We used GPAW with PBE to calculate the minimum direct gaps of 9 crystals of four elements. The table shows the values. Structural relaxation had been done with PBEsol before these calculations. The mean atomic mass is not a calculated result. It follows from the formula.

| crystal | structure | mean atomic mass (u) | minimum direct gap (eV) |
|---|---|---|---|
| CaHf2ZnO6 | P4/mmm | 55.84 | 0.383 |
| ZnIn2GeO6 | I4/m | 46.36 | 0.470 |
| Li2TiZnH8 | P-1 | 11.27 | 1.286 |
| Al3InHg2Se8 | C2 | 87.77 | 1.364 |
| Cs3TaNb2O9 | Cmmm | 60.63 | 1.505 |
| AlGaCu2O4 | Pnnm | 35.97 | 1.525 |
| Sr2PtTeO6 | C2/m | 59.39 | 2.229 |
| SiGe2SnO8 | P3 | 35.00 | 3.003 |
| Ca2ZrPbO6 | Fm-3m | 47.46 | 3.010 |

In this set, the mean atomic mass does not follow the minimum direct gap in any clear way. For the 3 crystals that contain zinc, the mean minimum direct gap is 0.713 eV, against 2.106 eV for the rest.